### Longitudinal speed of sound, Grüneisen parameter and Debye temperature across crystals that contain aluminium

Ran 13 crystals that contain aluminium in VASP 6.6.1 with PBEsol. The table lists the resulting longitudinal speed of sound, Grüneisen parameter and Debye temperature.

| crystal | structure | longitudinal speed of sound (km/s) | Grüneisen parameter at 300 K | elastic Debye temperature (K) |
|---|---|---|---|---|
| AlN | rock salt | 11.759 | 1.682 | 1208 |
| Al2O3 | R-3c | 10.665 | 1.324 | 1008 |
| AlN | wurtzite | 10.546 | 0.740 | 917 |
| TaAl2B6 | R-3m | 8.169 | 1.765 | 769 |
| ScAlInN3 | P3m1 | 8.043 | 1.925 | 695 |
| TiAl | P-3m1 | 7.123 | 1.428 | 531 |
| Al3NiIrRu | P4mm | 6.300 | 1.843 | 507 |
| TiAlCu | I4mm | 6.410 | 1.669 | 486 |
| Al2GaAsP2 | I-4m2 | 6.439 | 0.557 | 437 |
| Al3As2P | P3m1 | 6.344 | 0.476 | 420 |
| Al2GaInP4 | P-42m | 6.277 | 0.502 | 417 |
| Al2InAsP2 | I-4m2 | 5.847 | 0.534 | 378 |
| Al2Pt | antifluorite | 4.925 | 1.538 | 297 |

Debye temperature and longitudinal speed of sound tend to rise together here. There are exceptions. Al3NiIrRu is an exception with respect to Al2GaAsP2. Its Debye temperature is higher (507 K against 437 K), but its longitudinal speed of sound is lower (6.300 km/s against 6.439 km/s). The longitudinal speed of sound of AlN (rock salt) is the highest here, 11.759 km/s. That of Al2Pt is the lowest, 4.925 km/s.